The table below gives the band gap and mean nearest-neighbour distance of 6 crystals that contain tellurium, calculated with BLYP in SIESTA.

\begin{tabular}{lrr}
\hline
crystal & band gap (eV) & mean nearest-neighbour distance (Å) \\
\hline
KNaTe (Pnma) & 1.93 & 3.3385 \\
CdTe (zinc blende) & 0.39 & 2.9049 \\
Cs2MnSnTe4 (Fddd) & 0.37 & 3.1288 \\
Cd4TeSe3 (P-43m) & 0.33 & 2.7459 \\
Cd4Te3Se (P-43m) & 0.32 & 2.8064 \\
Cd2TeSe (P-4m2) & 0.27 & 2.7775 \\
\hline
\end{tabular}

The values of band gap span the interval between Cd2TeSe, with 0.27 eV, and KNaTe, with 1.93 eV. Where the mean nearest-neighbour distance is larger, the band gap is generally larger too. Compare Cs2MnSnTe4 with CdTe: the mean nearest-neighbour distance is 3.1288 Å for Cs2MnSnTe4 and 2.9049 Å for CdTe, so larger for Cs2MnSnTe4, whereas the band gap of Cs2MnSnTe4, 0.37 eV, is smaller than that of CdTe, 0.39 eV. Taking the 3 crystals that contain selenium separately gives a mean band gap of 0.31 eV, while the remaining crystals average 0.90 eV.